Each row of the table is one of 9 lithium-doped crystals. The columns hold distance to the site's neighbours and change in volume per atom. These were obtained from calculations with r2SCAN+rVV10 in the unnamed code.

\begin{tabular}{lrrrr}
\hline
crystal & crystal structure & defect & mean distance to neighbours (Å) & change in volume (\%) \\
\hline
SnS2 & CdI2 type & Li-doped, cell of 27 atoms & 2.6057 & -5.649 \\
SiSn6O8 & F-43m & Li-doped, cell of 30 atoms & 1.8701 & -4.217 \\
InCuSe2 & I-42d & Li-doped, cell of 40 atoms & 2.4975 & -1.321 \\
ZnCu2GeTe4 & I-4 & Li-doped, cell of 40 atoms & 2.6368 & -0.160 \\
SrCuO2 & P4/mmm & Li-doped, cell of 32 atoms & 2.0425 & -0.088 \\
SiGe & zinc blende & Li-doped, cell of 54 atoms & 2.4606 & 0.309 \\
SiC & P3m1 & Li-doped, cell of 70 atoms & 2.0836 & 0.672 \\
MoS2 & P6\_3/mmc & Li-doped, cell of 24 atoms & 2.4572 & 0.678 \\
MoSe2 & P6\_3/mmc & Li-doped, cell of 24 atoms & 2.5893 & 1.104 \\
\hline
\end{tabular}

In this table, the change in volume per atom and the distance to the site's neighbours show no clear relation. The distance to the site's neighbours ranges from 1.8701 Å for Li-doped SiSn6O8 to 2.6368 Å for Li-doped ZnCu2GeTe4.